# Density of states near the Fermi level, work function and net spin moment per atom of films with (110) faces, a worked exercise

For this exercise we take 6 films with (110) faces and tabulate their density of states near the Fermi level, work function and net spin moment per atom. Every value was calculated with PBEsol, using GPAW.

```
crystal        crystal structure                     film  DOS within 0.2 eV of the Fermi level (states/eV per atom)  work function (eV)  net moment per atom (μB)
ZrCo2Sn(110)             Heusler                    8.8 Å                                                      0.736                 4.1                     0.208
Fe(110)                      bcc                   17.7 Å                                                      1.030                 5.0                     2.208
LiNi2Ag(110)                   –   8 Å, Li at the surface                                                      1.300                 3.4                     0.168
MnFe2Ni3(110)                  –  10 Å, Mn at the surface                                                      0.831                 4.5                     1.811
NbFeCoSi(110)              F-43m                    6.2 Å                                                      0.823                 4.4                     0.039
Ni(110)                        –   7 Å, Ni at the surface                                                      1.746                 4.6                     0.667
```

Crystals with a larger work function tend, on the whole, to have a larger net spin moment per atom as well. Compare NbFeCoSi(110) with ZrCo2Sn(110). The work function of NbFeCoSi(110) is larger (4.4 eV against 4.1 eV), while its net spin moment per atom is smaller (0.039 μB against 0.208 μB). At one end of the range of work functions stands Fe(110), with 5.0 eV. At the other end is LiNi2Ag(110), with 3.4 eV.